We now look at 10 crystals of space group P3m1. Their band gap and effective hole mass, as given below, come from GLLB-SC calculations carried out in GPAW 26.7.0. All structures had first been relaxed with PBEsol, and the calculations were then done on those structures. We should keep in mind that these results do not show whether each crystal can be made. Some are known only from calculations.

| crystal | band gap (eV) | hole mass (mₑ) |
|---|---|---|
| Mg4TeSe3 | 3.530 | 0.578 |
| Mg3HgSeS3 | 2.551 | 0.521 |
| HgPbSeS | 1.140 | 0.587 |
| ZnBeS2 | 4.896 | 0.596 |
| Si5GeC6 | 2.941 | 0.693 |
| Zn2CdS3 | 2.853 | 0.487 |
| GePb2Te2S | 0.951 | 0.339 |
| AlBP2 | 0.884 | 0.431 |
| MgZnCd2S4 | 2.962 | 0.603 |
| Al2GaSb3 | 0.987 | 0.142 |

There is a general tendency for the band gap to be larger in crystals whose effective hole mass is larger. An exception appears with HgPbSeS and Zn2CdS3. The band gap of HgPbSeS is smaller (1.140 eV, against 2.853 eV for Zn2CdS3), even though HgPbSeS has the larger effective hole mass (0.587 mₑ, against 0.487 mₑ). ZnBeS2 and MgZnCd2S4 have nearly the same effective hole mass (0.596 mₑ and 0.603 mₑ), yet their values of band gap differ clearly: 4.896 eV against 2.962 eV.